# Results for films with (110) faces: electron affinity, minimum direct gap and surface energy

This table covers 10 films with (110) faces. For each it gives electron affinity, minimum direct gap and surface energy, as calculated with PBEsol using GPAW.

```
crystal,crystal structure,film,electron affinity (eV),minimum direct gap (eV),surface energy (J/m²)
BP(110),zinc blende,16.0 Å,5.2,1.39,2.2
ZrSiO4(110),F-43m,5.8 Å,4.2,1.21,1.4
ZnGeP2(110),I-42d,5.8 Å,5.2,0.33,0.9
Mg2Si(110),antifluorite,11.2 Å,3.7,0.42,0.9
InAs(110),zinc blende,10.8 Å,4.2,0.64,0.6
ZnSe(110),zinc blende,8.0 Å,3.8,1.91,0.4
LiCl(110),rock salt,9.0 Å,1.5,5.02,0.4
KCl(110),rock salt,6.6 Å,1.5,4.21,0.3
K3Sb(110),Fm-3m,11.9 Å,2.3,0.42,0.3
LiI(110),rock salt,17.0 Å,2.0,3.73,0.2
```

Most pairs of crystals follow one pattern. The one with the larger electron affinity also has the higher surface energy. K3Sb(110) and LiCl(110) go against this. The electron affinity of K3Sb(110) is larger, 2.3 eV against 1.5 eV. Yet its surface energy is lower, 0.3 J/m² against 0.4 J/m². At 2.2 J/m², the surface energy of BP(110) is the highest here. The surface energy of LiI(110), 0.2 J/m², is the lowest.